Calculated band gaps: crystals that contain caesium

The table below collects the band gaps for 8 crystals that contain caesium, computed with PBE0@PBE in GPAW. Just so it's clear where the structures come from, they had been relaxed with r2SCAN beforehand, not with the method used for these values. One column doesn't come from the calculations at all. The mean atomic mass follows directly from each formula.

```
crystal             mean atomic mass (u)  band gap (eV)
CsClO4 (F-43m)                     38.73           8.24
CsNaCl2 (Cmcm)                     56.70           6.87
Cs2GeSnCl6 (Pm)                    66.99           5.11
CsTlCl3 (Fm-3m)                    88.73           2.32
Cs2O (R-3m)                        93.94           2.97
Cs2SnBr6 (Fm-3m)                   95.99           3.23
Cs2Y2Hg2Se3S3 (Cm)                 98.16           3.21
CsAuBr3 (I4/mmm)                  113.92           1.68
```

- Of all the crystals here, CsClO4 gives the largest band gap, 8.24 eV, and CsAuBr3 the smallest band gap, 1.68 eV.
- On the whole, band gap and mean atomic mass pull in opposite directions, in the sense that crystals whose band gap is larger mostly have a lower mean atomic mass.
- Not every pair fits. With 3.23 eV, Cs2SnBr6 has a larger band gap than CsTlCl3 (2.32 eV), and still its mean atomic mass of 95.99 u is higher than that of CsTlCl3, 88.73 u.
- Split the table into the 4 crystals that contain chlorine and the others, and the mean band gap is 5.63 eV for the first group and 2.77 eV for the second.